**Point defects in crystals that contain palladium: change in volume per atom and distance to the site's neighbours**

Calculations with PET-OMAD-S in UPET were performed for 10 point defects in crystals that contain palladium, and the resulting change in volume per atom and distance to the site's neighbours are collected in the table below.

```json
[
  {"crystal": "PdAs2", "crystal structure": "Pa-3", "defect": "P-doped, cell of 24 atoms", "change in volume (%)": -0.9, "mean distance to neighbours (Å)": 2.41},
  {"crystal": "PdTeSe", "crystal structure": "P3m1", "defect": "P-doped, cell of 27 atoms", "change in volume (%)": -0.9, "mean distance to neighbours (Å)": 2.44},
  {"crystal": "Ni3Pd2Pt3Si4", "crystal structure": "Pm", "defect": "Ge-doped, cell of 24 atoms", "change in volume (%)": 1.0, "mean distance to neighbours (Å)": 2.46},
  {"crystal": "NiPdSi", "crystal structure": "P-62m", "defect": "11.1% Ge", "change in volume (%)": 0.8, "mean distance to neighbours (Å)": 2.51},
  {"crystal": "PdPt3Si4", "crystal structure": "Pm", "defect": "Ga-doped, cell of 32 atoms", "change in volume (%)": 0.3, "mean distance to neighbours (Å)": 2.64},
  {"crystal": "NiPdSiGe", "crystal structure": "Pm", "defect": "Pb-doped, cell of 32 atoms", "change in volume (%)": 2.5, "mean distance to neighbours (Å)": 2.75},
  {"crystal": "Au2PdSn3", "crystal structure": "P-3m1", "defect": "25% Zn", "change in volume (%)": 0.7, "mean distance to neighbours (Å)": 2.76},
  {"crystal": "CuPd2Sn", "crystal structure": "Pmmm", "defect": "6.25% Au", "change in volume (%)": 0.6, "mean distance to neighbours (Å)": 2.82},
  {"crystal": "Ti2Pd3Si2", "crystal structure": "R3m", "defect": "W-doped, cell of 28 atoms", "change in volume (%)": 0.4, "mean distance to neighbours (Å)": 2.93},
  {"crystal": "Y3Pd4", "crystal structure": "R-3", "defect": "6.25% Au", "change in volume (%)": 0.6, "mean distance to neighbours (Å)": 2.95}
]
```

Although the distance to the site's neighbours of Pb-doped NiPdSiGe (2.75 Å) is close to that of Au2PdSn3 with 25% Zn (2.76 Å), their change in volume per atom differs clearly: 2.5 % against 0.7 %. The distance to the site's neighbours and the change in volume per atom do not appear to be related in any clear way here. A mean change in volume per atom of 1.4 % is found for the 3 crystals that contain nickel, compared with 0.1 % for the rest.